Density and maximum zone-centre phonon frequency without LO shift across crystals of four elements

For 10 crystals of four elements, PET-MAD-S 1.6 calculations in UPET yield the density and maximum zone-centre phonon frequency without LO shift shown in the table.

| crystal | structure | density (g/cm³) | max. phonon at Γ, no LO shift (cm⁻¹) |
|---|---|---|---|
| LiCu2SbS4 | I-42m | 3.964 | 382.3 |
| CsGeIBr2 | Amm2 | 4.184 | 175.8 |
| CsRbSnF6 | P3m1 | 4.611 | 550.0 |
| Ge4Te3SeS4 | R3m | 5.030 | 327.5 |
| AlIn2SbN2 | Imm2 | 5.970 | 626.8 |
| In2AgBiSe2 | I-4m2 | 6.237 | 192.0 |
| GaTlAsP | Pmm2 | 6.278 | 306.4 |
| Hg2Sn2Te3Se | C2/m | 7.817 | 122.1 |
| Pb4Te2SeS | C2/m | 7.862 | 160.1 |
| Hf2MoCN2 | P3m1 | 11.963 | 664.9 |

The table shows no clear relation between the maximum zone-centre phonon frequency without LO shift and the density. The density ranges from 3.964 g/cm³ for LiCu2SbS4 up to 11.963 g/cm³ for Hf2MoCN2.